For 9 crystals that contain germanium, the minimum optical phonon frequency and elastic constant C44 were calculated at the LDA level in the unnamed plane-wave code. The results are tabulated below.

\begin{tabular}{lrrr}
\hline
crystal & structure & min. optical phonon at Γ (cm⁻¹) & C44 (GPa) \\
\hline
Zn8SiGe2Sn & I4/mmm & -37.62 & 33.53 \\
Ag2GePbO4 & P-3m1 & 20.72 & 11.13 \\
LaCo2Ge & R-3m & 80.28 & 23.28 \\
YNbSiGeO8 & I-4m2 & 87.43 & 89.63 \\
Si11Ge & R3 & 88.10 & 48.07 \\
ScNbSiGeO8 & I-4m2 & 104.16 & 99.07 \\
Ti2Pt2SiGe & P-4m2 & 114.59 & 93.71 \\
Si3Ge & P-4m2 & 116.98 & 73.55 \\
Mn6ZnGeC2 & P4/mmm & 120.77 & 90.96 \\
\hline
\end{tabular}

As a rule, where the minimum optical phonon frequency was higher, the elastic constant C44 was higher too. Si3Ge and ScNbSiGeO8 went against this trend. Si3Ge had the higher minimum optical phonon frequency of the two (116.98 cm⁻¹ against 104.16 cm⁻¹), yet its elastic constant C44 was lower: 73.55 GPa against 99.07 GPa. The phonon frequencies were tabulated with imaginary values listed as negative numbers. Where a negative frequency appeared, the structure was judged not to be stable in this form.